The table that follows reports the mean nearest-neighbour distance and surface energy of 13 films with (010) faces that contain oxygen, each calculated with SevenNet-0 in SevenNet.

\begin{tabular}{lrrrr}
\hline
crystal & crystal structure & film & mean nearest-neighbour distance (Å) & surface energy (J/m²) \\
\hline
HfSn3O8(010) & Cmmm & 10.3 Å & 2.0413 & 1.1 \\
Li2AlGaO4(010) & C2/m & 4.3 Å & 1.8852 & 1.7 \\
ZrTiO4(010) & P2/c & 11.0 Å & 1.9394 & 1.5 \\
NbFeO4(010) & Cmmm & 6.7 Å & 1.9684 & 0.3 \\
MgZnO2(010) & C2/m & 7.6 Å & 2.0564 & 1.8 \\
TiO2(010) & Pbca & 13.8 Å & 1.8791 & 0.8 \\
SrZnO2(010) & Pnma & 8.3 Å & 2.0461 & 1.2 \\
HfO2(010) & P2\_1/c & 10.3 Å & 2.0339 & 2.3 \\
Ag2PdO2(010) & Immm & 4.5 Å & 2.1526 & 0.6 \\
ZnCdO2(010) & Pmc2\_1 & 12.0 Å & 2.0303 & 0.7 \\
TiSiO4(010) & Pmn2\_1 & 9.0 Å & 1.8029 & 0.6 \\
Cd2SnO4(010) & Pbam & 10.0 Å & 2.1289 & 0.7 \\
TiO(010) & C2/m & 4.1 Å & 1.9929 & 0.7 \\
\hline
\end{tabular}

The highest surface energy in the table belongs to HfO2(010) (2.3 J/m²), and the lowest belongs to NbFeO4(010) (0.3 J/m²). The surface energy does not follow the mean nearest-neighbour distance in any evident way across this set. With an almost equal mean nearest-neighbour distance, 2.0339 Å for HfO2(010) and 2.0303 Å for ZnCdO2(010), the two crystals still differ clearly in their surface energy: 2.3 J/m² against 0.7 J/m².